We ran PBE calculations in GPAW 26.7.0 on 8 films with (100) faces, and the table shows the resulting minimum direct gap and electron affinity. The geometries were taken from an earlier relaxation with PBEsol.

| crystal | crystal structure | film | minimum direct gap (eV) | electron affinity (eV) |
|---|---|---|---|---|
| ZrHfO4(100) | P2_1 | 15.1 Å | 3.39 | 3.9 |
| Zr2Hf3O10(100) | – | 9 Å, Zr at the surface | 3.01 | 2.0 |
| Ta2O5(100) | Pmmn | 3.8 Å | 2.88 | 3.9 |
| MgZnO2(100) | Pmn2_1 | 9.8 Å | 2.20 | 3.6 |
| SnSiO4(100) | P-42_1m | 6.7 Å | 1.84 | 5.6 |
| Al2InAsP2(100) | Imm2 | 8.0 Å | 1.62 | 4.0 |
| IrSbTe(100) | Pca2_1 | 12.8 Å | 0.40 | 4.6 |
| AlGa2P2N(100) | Imm2 | 5.4 Å | 0.36 | 4.8 |

SnSiO4(100) shows the largest electron affinity in this set, 5.6 eV, and Zr2Hf3O10(100) the smallest, 2.0 eV. The minimum direct gap and the electron affinity broadly move in opposite directions here, with a larger minimum direct gap typically paired with a smaller electron affinity. SnSiO4(100) and IrSbTe(100) break the pattern: SnSiO4(100) has the larger minimum direct gap of the two (1.84 eV versus 0.40 eV), and still its electron affinity (5.6 eV) is larger than that of IrSbTe(100) (4.6 eV).